This update covers 10 point defects in crystals that contain germanium, with the change in volume per atom and distance to the site's neighbours of each calculated with PBEsol in the unnamed plane-wave code.

```
crystal      crystal structure                                             defect  change in volume (%)  mean distance to neighbours (Å)
Si15Ge                      Cm                          P-doped, cell of 48 atoms                 -0.41                            2.375
Si3Ge5Sn2                 Imm2                         Sb-doped, cell of 30 atoms                  2.99                            2.662
SiGe13                     R3m                                           7.69% Ga                  0.11                            2.458
CdGeAs2                  I-42d                          S-doped, cell of 32 atoms                  0.21                            2.544
Y3Ge5                    P-62c                         Lu-doped, cell of 32 atoms                 -0.44                            3.062
Ge3Sn2                      Cm                                           16.7% Sb                  6.17                            2.858
Si3Ge3Sn2C2                R3m                         Al-doped, cell of 30 atoms                 -2.42                            1.959
ZnCu2GeTe4                 I-4  12.5% Co, +0.8% biaxial strain in the (001) plane                 -0.28                            2.456
Si4Ge3                     R3m                                            12.5% P                 -1.12                            2.322
Ge                    P6_3/mmc                         Cu-doped, cell of 32 atoms                 -1.21                            2.319
```

On the whole, the change in volume per atom follows the distance to the site's neighbours upward, although some crystals may not fit the trend. The trend does not hold for Lu-doped Y3Ge5 compared with SiGe13 with 7.69% Ga. With 3.062 Å against 2.458 Å, Lu-doped Y3Ge5 has the larger distance to the site's neighbours, but its change in volume per atom of -0.44 % is smaller than that of SiGe13 with 7.69% Ga, which is 0.11 %.